For 8 crystals that contain boron, the mean nearest-neighbour distances were calculated with LDA in CP2K 2026.2. The results are listed in the table below. The mean atomic masses are determined by the formulas, not by the calculations.

\begin{tabular}{lrr}
\hline
crystal & mean nearest-neighbour distance (Å) & mean atomic mass (u) \\
\hline
AlGa2BSb4 (Cm) & 2.4459 & 83.0 \\
B2SbAs (Pm) & 2.0958 & 54.6 \\
InB3As2N2 (R3m) & 1.7554 & 40.6 \\
InB2N3 (C2/m) & 1.5490 & 29.7 \\
GaB5P3N3 (P3m1) & 1.7623 & 21.6 \\
AlBN2 (P-6m2) & 1.6341 & 16.5 \\
BNO4 (I-4) & 1.3849 & 14.8 \\
AlB7N8 (Imm2) & 1.4659 & 13.4 \\
\hline
\end{tabular}

Of the crystals listed, AlGa2BSb4 has the largest mean nearest-neighbour distance, 2.4459 Å, and BNO4 has the smallest, 1.3849 Å. As a rule, a larger mean nearest-neighbour distance goes with a higher mean atomic mass, though not in every case. Compare GaB5P3N3 (mean nearest-neighbour distance 1.7623 Å, mean atomic mass 21.6 u) with InB3As2N2 (mean nearest-neighbour distance 1.7554 Å, mean atomic mass 40.6 u). The mean nearest-neighbour distance is larger for GaB5P3N3, but the mean atomic mass is lower, contrary to the tendency.